## Calculated longitudinal speed of sound, Debye temperature, band gap and Poisson's ratio of crystals that contain aluminium

This table holds the longitudinal speed of sound, Debye temperature, band gap and Poisson's ratio of 6 crystals that contain aluminium. All values were computed in GPAW at the PBE level.

```
crystal            longitudinal speed of sound (km/s)  elastic Debye temperature (K)  band gap (eV)  Poisson's ratio
AlN (NiAs type)                                11.014                        1071.03          4.688             0.21
ScAlN2 (P3m1)                                   8.649                         640.09          3.158             0.32
Al2AsP (R3m)                                    6.649                         446.99          1.415             0.26
AlMo (Cmmm)                                     6.500                         458.95          0.000             0.31
ZrAlCu2 (Heusler)                               5.359                         357.96          0.000             0.34
Al3GaSb4 (P-43m)                                4.446                         273.63          0.436             0.25
```

On the whole, the longitudinal speed of sound rises with the band gap: where the band gap is larger, the longitudinal speed of sound tends to be higher too. One case against the tendency: Al3GaSb4 has a band gap of 0.436 eV and AlMo one of 0.000 eV, but the longitudinal speed of sound of Al3GaSb4 (4.446 km/s) is lower than that of AlMo (6.500 km/s).